Table of formation energy, volume per atom and band gap for crystals of three elements

The table lists 6 crystals of three elements with their formation energy, volume per atom and band gap. We calculate all values with PBE+D3(BJ) in the unnamed code.

<table>
<tr><th>crystal</th><th>structure</th><th>formation energy (eV/atom)</th><th>volume per atom (Å³)</th><th>band gap (eV)</th></tr>
<tr><td>ZnSn3O4</td><td>P-1</td><td>-1.249</td><td>17.330</td><td>0.89</td></tr>
<tr><td>AlB5N6</td><td>Amm2</td><td>-0.990</td><td>9.864</td><td>2.31</td></tr>
<tr><td>VSeS</td><td>P3m1</td><td>-0.840</td><td>17.386</td><td>0.00</td></tr>
<tr><td>Sn2Se3S</td><td>P3m1</td><td>-0.405</td><td>24.803</td><td>0.53</td></tr>
<tr><td>BiSbSe3</td><td>Cm</td><td>-0.285</td><td>26.792</td><td>0.15</td></tr>
<tr><td>Cu6Te5S</td><td>Pmm2</td><td>-0.019</td><td>20.433</td><td>0.00</td></tr>
</table>

The mean band gap is 0.18 eV for the 3 crystals that contain sulfur and 1.12 eV for all others. As a rule, a larger band gap comes with a lower formation energy. The rule is a tendency, not a law. An exception is BiSbSe3 against VSeS: BiSbSe3 has the larger band gap of the two (0.15 eV against 0.00 eV), yet its formation energy of -0.285 eV/atom is higher than that of VSeS (-0.840 eV/atom).